**Computed volume per atom, basal-plane product of resistivity and mean free path and c-axis Drude plasma energy of crystals of space group P4/nmm**

Listed here are 12 crystals of space group P4/nmm, each with its volume per atom, basal-plane product of resistivity and mean free path and c-axis Drude plasma energy as calculated in VASP 6.6.1 at the PBE level.

| crystal | volume per atom (Å³) | basal-plane product of resistivity and mean free path (×10⁻¹⁶ Ω m²) | c-axis Drude plasma energy (eV) |
|---|---|---|---|
| ZrS | 18.0 | 6.89 | 2.9 |
| NiPdGe | 13.9 | 26.54 | 3.1 |
| AgRh | 15.9 | 7.99 | 3.7 |
| TaPd | 16.7 | 9.97 | 3.7 |
| TaRe | 16.5 | 9.73 | 4.1 |
| PtRh | 14.8 | 4.00 | 6.6 |
| TaW | 17.1 | 6.97 | 7.1 |
| VW | 14.8 | 6.06 | 7.1 |
| InSn | 28.1 | 8.73 | 8.1 |
| RhIr | 14.3 | 4.09 | 8.4 |
| IrRu | 14.1 | 4.02 | 8.6 |
| SnPb | 30.0 | 7.73 | 8.7 |

The volume per atom ranges from 13.9 Å³ for NiPdGe up to 30.0 Å³ for SnPb. Knowing the basal-plane product of resistivity and mean free path of a crystal here does not tell you much about its volume per atom, since the two are not related in any obvious way.